Crystals of space group P-3m1 that contain sulfur and their band gap, density of states near the Fermi level and lattice parameter a

We calculated the band gap, density of states near the Fermi level and lattice parameter a of 8 crystals of space group P-3m1 that contain sulfur with rev-vdW-DF2. The runs were done in Quantum ESPRESSO 7.5. The table shows the results.

```
crystal,band gap (eV),DOS within 0.2 eV of the Fermi level (states/eV per atom),a (Å)
ReSeS,0.00,0.69,3.18
Ga2Ge2S5,0.00,0.10,3.66
TaSn2S6,0.00,0.24,3.58
ZrW2S6,0.00,0.33,3.38
TiTaS4,0.00,0.37,3.37
NbSeS,0.00,0.91,3.39
Ga2Pb2S5,0.00,0.07,3.77
WSn2S6,0.00,0.18,3.54
```

- The density of states near the Fermi level and the lattice parameter a tend to move in opposite directions. A higher density of states near the Fermi level mostly goes with a smaller lattice parameter a.
- Compare NbSeS and TiTaS4. NbSeS has a higher density of states near the Fermi level, 0.91 states/eV per atom against 0.37 states/eV per atom. Yet its lattice parameter a is larger, 3.39 Å against 3.37 Å.
- The largest value of the lattice parameter a is 3.77 Å, for Ga2Pb2S5. The smallest is 3.18 Å, for ReSeS.